### Calculated volume per atom, maximum atomic spin moment and formation energy for crystals that contain palladium

Below are calculated values of the volume per atom, maximum atomic spin moment and formation energy for 11 crystals that contain palladium, obtained with PBE+U in VASP.

```
crystal,structure,volume per atom (Å³),max. spin moment of an atom (μB),formation energy (eV/atom)
EuAg3Pd2,P6_322,19.4,6.7,-0.16
Gd5CdPd2,I4/mcm,27.2,7.1,-0.49
Gd2Al15Ga3Pd6,R32,18.0,6.9,-0.60
Gd6Al8Ga8Pd7,Fm-3m,18.5,7.0,-0.68
Co5PdO8,R-3m,10.7,2.7,-1.24
Rb2MnPd3O6,R-3m,17.5,3.3,-1.39
Rb2CrPd3O6,R-3m,17.7,2.9,-1.47
Rb2Mn3PdO6,R3m,18.7,3.8,-1.52
MnPdAs2O7,C2/c,15.3,4.6,-1.56
MnPdBO4,Pnma,13.7,4.1,-1.89
Na2CrPdF7,Imma,14.0,2.9,-2.60
```

- On the whole, crystals with a larger volume per atom also tend to have a larger maximum atomic spin moment, although the trend is not without exceptions.
- Rb2CrPd3O6 and MnPdBO4 go against this tendency: with a volume per atom of 17.7 Å³, Rb2CrPd3O6 exceeds MnPdBO4 (13.7 Å³) in this respect, yet its maximum atomic spin moment, 2.9 μB, is smaller than that of MnPdBO4, 4.1 μB.
- EuAg3Pd2 and Gd6Al8Ga8Pd7 also go against the tendency: EuAg3Pd2 has the larger volume per atom (19.4 Å³ against 18.5 Å³), yet its maximum atomic spin moment is smaller than that of Gd6Al8Ga8Pd7 (6.7 μB against 7.0 μB).
- Gd2Al15Ga3Pd6 and Rb2CrPd3O6 have nearly the same volume per atom (18.0 Å³ and 17.7 Å³), yet their maximum atomic spin moment differs clearly, 6.9 μB against 2.9 μB.

Whether every one of these crystals can actually be made is not something these calculations show, and some are known only on paper.